# Mean nearest-neighbour distance and minimum direct gap of crystals of space group P3m1

This table holds calculated mean nearest-neighbour distance and minimum direct gap for 13 crystals of space group P3m1. The calculations used TPSS and were run in VASP. Mean atomic masses are given from the formula and are not calculation results. The calculations say nothing about whether each crystal can be made. Some of them exist only on paper.

```
crystal    mean nearest-neighbour distance (Å)  mean atomic mass (u)  minimum direct gap (eV)
YScGaN3                                 2.2576                 40.93                     1.84
CaGaSiH                                 2.0796                 34.72                     1.39
Al2InAsP2                               2.4308                 50.94                     1.75
Si3Ge5                                  2.4237                 55.93                     0.46
Ga2InN3                                 1.9824                 49.38                     0.26
Ga3InP4                                 2.3967                 55.99                     0.94
Ga5InN6                                 1.9707                 45.62                     0.64
Al2GaAs2P                               2.4234                 50.75                     1.46
MgZnTe2                                 2.7058                 86.22                     1.44
Al3AsP2                                 2.3990                 36.30                     2.04
Ga3InN4                                 1.9757                 47.50                     0.52
Mg2HgSeS2                               2.5208                 65.38                     0.79
Pb2SeS                                  2.9532                131.36                     1.30
```

The largest mean nearest-neighbour distance is found for Pb2SeS, with 2.9532 Å. The smallest is found for Ga5InN6, with 1.9707 Å. In most cases, the crystal with the higher mean atomic mass also has the larger mean nearest-neighbour distance. The tendency does not hold for Ga2InN3 and Al3AsP2. Here Ga2InN3 has the higher mean atomic mass, 49.38 u against 36.30 u, but a smaller mean nearest-neighbour distance, 1.9824 Å against 2.3990 Å.